For 9 crystals that contain carbon I calculated the elastic constant C13, elastic constant C12, minimum optical phonon frequency and volume per atom with PET-OMat-S, using UPET. The results are in the table below.

| crystal | structure | C13 (GPa) | C12 (GPa) | min. optical phonon at Γ (cm⁻¹) | volume per atom (Å³) |
|---|---|---|---|---|---|
| Ta3Mo3C4 | P3m1 | 171 | 158 | 15 | 12.3 |
| TaAlC2 | P6_3mc | 121 | 141 | 75 | 13.3 |
| Zr2HfCN2 | P-3m1 | 139 | 128 | 101 | 12.3 |
| TiMoSiC | R3m | 150 | 122 | 125 | 13.0 |
| VCrSiC | R3m | 138 | 100 | 122 | 11.1 |
| Ti4ZnSnC2 | P-6m2 | 61 | 78 | 78 | 14.5 |
| Si8GeC | R3m | 46 | 53 | 73 | 18.6 |
| ZrSi6C7 | I-4m2 | 118 | 28 | 83 | 11.3 |
| Si4SnC5 | I-4m2 | 113 | 22 | 138 | 11.5 |

I see a general tendency for a higher elastic constant C12 to go with a higher elastic constant C13. One exception is TaAlC2: its elastic constant C12 is higher than that of TiMoSiC (141 GPa against 122 GPa), yet its elastic constant C13 is lower (121 GPa against 150 GPa).

I also found Ti4ZnSnC2 and ZrSi6C7 going against it. With 78 GPa against 28 GPa, Ti4ZnSnC2 has a higher elastic constant C12 than ZrSi6C7, while its elastic constant C13 of 61 GPa is lower than that of ZrSi6C7, which is 118 GPa. The highest elastic constant C13 in the table belongs to Ta3Mo3C4 (171 GPa), the lowest to Si8GeC (46 GPa). Calculations of this kind don't show whether all of these crystals can be made. Some of them exist only on paper.